**Results for crystals that contain vanadium: phonon-limited resistivity at 300 K, volume per atom, electron–phonon coupling constant and product of resistivity and mean free path**

The table below lists the phonon-limited resistivity at 300 K, volume per atom, electron–phonon coupling constant and product of resistivity and mean free path of 6 crystals that contain vanadium, which I calculated with r2SCAN in the unnamed plane-wave code.

```
crystal,resistivity from phonons at 300 K (μΩ cm),volume per atom (Å³),electron–phonon coupling λ,resistivity × mean free path (×10⁻¹⁶ Ω m²)
Ti2VC3 (P-3m1),33.9,9.68,0.53,12.883
ZrVC2 (R-3m),59.7,10.89,1.07,11.281
V2GeC (R3m),27.1,11.69,0.41,12.688
V3WSi2 (Fmm2),76.6,13.45,0.88,10.835
V5Al (Cmmm),57.6,13.57,0.79,10.368
VMo (CsCl type),5.8,14.28,0.33,6.176
```

In terms of volume per atom, VMo was at the top with 14.28 Å³ and Ti2VC3 at the bottom with 9.68 Å³. There was a general tendency for a larger volume per atom to go with a smaller product of resistivity and mean free path. One exception was V2GeC: its volume per atom was larger than that of ZrVC2 (11.69 Å³ against 10.89 Å³), yet its product of resistivity and mean free path was larger (12.688 ×10⁻¹⁶ Ω m² against 11.281 ×10⁻¹⁶ Ω m²). The 3 crystals that contain carbon had a mean volume per atom of 10.75 Å³, against 13.77 Å³ for the rest.